Formation energy and mean nearest-neighbour distance of crystals that contain silicon

The formation energy and mean nearest-neighbour distance of 15 crystals that contain silicon in this table come from PET-OMAD-S calculations in UPET 0.3.1. The mean atomic mass is not a calculated result. It follows from the formula.

| crystal | structure | formation energy (eV/atom) | mean nearest-neighbour distance (Å) | mean atomic mass (u) |
|---|---|---|---|---|
| Si5GeN8 | I-4 | -0.9990 | 1.75 | 23.22 |
| ZnSiN2 | Pna2_1 | -0.9328 | 1.81 | 30.37 |
| Ti10SiGe5 | Amm2 | -0.7792 | 2.56 | 54.37 |
| Ti3VSi4 | Pm | -0.7587 | 2.45 | 38.36 |
| Ti2WMoSi4 | Pmm2 | -0.4217 | 2.60 | 60.98 |
| Ba3Al2Si2 | Immm | -0.3697 | 2.93 | 74.59 |
| CuSiP2 | I-42d | -0.1462 | 2.24 | 38.39 |
| TiSiC | I-4m2 | -0.0769 | 1.93 | 29.32 |
| Al2PdSi2 | P-3m1 | -0.0713 | 2.47 | 43.31 |
| Cu6SiSn | Pmm2 | -0.0524 | 2.53 | 66.01 |
| Si5Sn3 | C2/c | 0.1026 | 2.44 | 62.07 |
| Si3GeSnC3 | Pm | 0.2729 | 1.98 | 38.95 |
| WSi2 | fluorite | 0.3763 | 2.52 | 80.00 |
| Si3Sb4 | P6_3/m | 0.3884 | 2.63 | 81.61 |
| Si2GeC3 | C2/m | 0.4914 | 1.73 | 27.47 |

- Ba3Al2Si2 has the largest mean nearest-neighbour distance in the table, 2.93 Å, and Si2GeC3 the smallest, 1.73 Å.
- A higher mean atomic mass is mostly found in crystals whose mean nearest-neighbour distance is larger.
- An exception: Ti2WMoSi4 has a larger mean nearest-neighbour distance than WSi2 (2.60 Å against 2.52 Å), while its mean atomic mass is lower (60.98 u against 80.00 u).